### Calculated bulk modulus, Debye temperature and volume per atom of crystals that contain tin

Here we look at 13 crystals that contain tin. Their bulk modulus, Debye temperature and volume per atom, given in the table, come from calculations with r2SCAN+rVV10 carried out in VASP.

```
crystal     structure  bulk modulus (GPa)  elastic Debye temperature (K)  volume per atom (Å³)
SnSb        rock salt                61.2                         229.76                28.543
SnS              Pnma                32.0                         232.25                24.661
SnS         NiAs type                52.6                         241.79                24.430
SnS         rock salt                61.8                         293.15                24.142
MgSnSe2        P4/mmm                60.7                         297.28                23.914
SiGeSn2         P-4m2                62.3                         303.53                27.787
SnS2            Fd-3m                48.3                         310.94                23.101
Mg2Sn    antifluorite                47.4                         349.72                25.648
SnC       zinc blende               139.8                         484.25                16.003
Si7Sn           I-42m                89.5                         527.97                21.556
ZrSnO4         P2_1/c               241.8                         594.19                11.377
SnO2             Pa-3               236.9                         594.95                11.045
Zr3SnO8           R-3               244.5                         599.57                11.522
```

Of all the crystals in the table, Zr3SnO8 has the highest bulk modulus, 244.5 GPa, and SnS (Pnma) the lowest, 32.0 GPa. There is a general tendency for the bulk modulus to be higher in crystals whose Debye temperature is higher, even if not every pair follows it. One exception is Mg2Sn compared with SnSb. Its Debye temperature of 349.72 K exceeds the 229.76 K of SnSb, while its bulk modulus of 47.4 GPa is lower than the 61.2 GPa of SnSb. The 3 crystals that contain oxygen have a mean bulk modulus of 241.1 GPa, while the others average 65.6 GPa.